Sheets that contain selenium and their computed interlayer binding energy, layer spacing and mean nearest-neighbour distance

The table below lists interlayer binding energy, layer spacing and mean nearest-neighbour distance for 9 sheets that contain selenium, all calculated with r2SCAN+rVV10 in VASP.

| crystal | form | binding energy of the two layers (J/m²) | layer spacing (Å) | mean nearest-neighbour distance (Å) |
|---|---|---|---|---|
| PtSe2 | parallel, Se over a deeper Se | 0.318 | 5.4426 | 2.511 |
| ZrSeS | parallel, S over Zr | 0.242 | 6.1959 | 2.608 |
| PtSeS | parallel, Se over S | 0.176 | 6.3261 | 2.438 |
| TaSe2 | turned 180°, Se over a hollow | 0.343 | 6.4286 | 2.597 |
| HfTeSe | turned 180°, Se over Te | 0.170 | 7.1954 | 2.738 |
| InSe | turned 180°, Se over Se | 0.133 | 9.2377 | 2.645 |
| BiSbTe2Se | turned 180°, Te over Te | 0.170 | 11.1871 | 3.013 |
| GeSb2Se4 | parallel, Se over Se | 0.187 | 14.1664 | 2.763 |
| Ge2BiSbSe5 | parallel, Se over Se | 0.182 | 17.1466 | 2.803 |

The mean nearest-neighbour distance and the layer spacing move in the same direction for most of these crystals, with a larger mean nearest-neighbour distance generally meaning a larger layer spacing. Look at PtSe2 and PtSeS to see that the rule is not strict: PtSe2 has a larger mean nearest-neighbour distance (2.511 Å against 2.438 Å), but a smaller layer spacing (5.4426 Å against 6.3261 Å). If we split the table, the 3 crystals that contain antimony average 14.1667 Å in layer spacing, the remaining ones 6.8044 Å. Looking at the layer spacing, Ge2BiSbSe5 sits at the top with 17.1466 Å, while PtSe2 is at the bottom with 5.4426 Å.